### Properties of crystals that contain oxygen: minimum direct gaps

Listed here are 10 crystals that contain oxygen with their minimum direct gaps. The values were calculated with r2SCANh, using VASP. All structures used here had first been relaxed with PBE. The mean atomic mass is not a calculated result but follows directly from the formula.

| crystal | structure | minimum direct gap (eV) | mean atomic mass (u) |
|---|---|---|---|
| SiGeO4 | Cmmm | 4.4 | 27.45 |
| GaInO3 | P6_3/mmc | 2.9 | 46.51 |
| TiO2 | Pnma | 4.5 | 26.62 |
| GeO2 | P4_2/mnm | 2.8 | 34.88 |
| LaCuSeO | P4/nmm | 2.7 | 74.36 |
| TiO2 | P4_2/mnm | 3.0 | 26.62 |
| NbAsO5 | Cc | 3.3 | 35.40 |
| SiO2 | P4_2/mnm | 7.0 | 20.03 |
| YSc2AlO6 | R3 | 6.0 | 30.18 |
| SnO2 | P4_2/mnm | 2.1 | 50.24 |

On the whole, the mean atomic mass is lower where the minimum direct gap is larger. Compared with TiO2 (P4_2/mnm), YSc2AlO6 has the larger minimum direct gap (6.0 eV against 3.0 eV) and yet the higher mean atomic mass (30.18 u against 26.62 u). No crystal in the table exceeds the minimum direct gap of SiO2, which is 7.0 eV, and none falls below that of SnO2, which is 2.1 eV.